Here we compare 7 films that contain scandium by their mean nearest-neighbour distance and surface energy. All values come from calculations with SevenNet-0 in SevenNet.

| crystal | crystal structure | film | mean nearest-neighbour distance (Å) | surface energy (J/m²) |
|---|---|---|---|---|
| Li2ScInO4(100) | I-4m2 | 10.6 Å | 2.124 | 0.715 |
| Y2Sc2InN5(110) | I4/mmm | 7.1 Å | 2.272 | 0.882 |
| ScAlCu2O4(11-20) | P-3m1 | 7.5 Å | 1.871 | 0.886 |
| LaScSi(100) | I4/mmm | 6.5 Å | 2.942 | 1.022 |
| Sc3Al(0001) | P6_3/mmc | 5.0 Å | 3.050 | 1.317 |
| ScCo2Si2(100) | I4/mmm | 3.7 Å | 2.340 | 1.902 |
| YSc2N3(10-10) | P-3m1 | 5.6 Å | 2.023 | 2.490 |

Of all entries, YSc2N3(10-10) has the highest surface energy, at 2.490 J/m², and Li2ScInO4(100) the lowest surface energy, at 0.715 J/m². Across the table, the mean nearest-neighbour distance and the surface energy vary without any evident connection.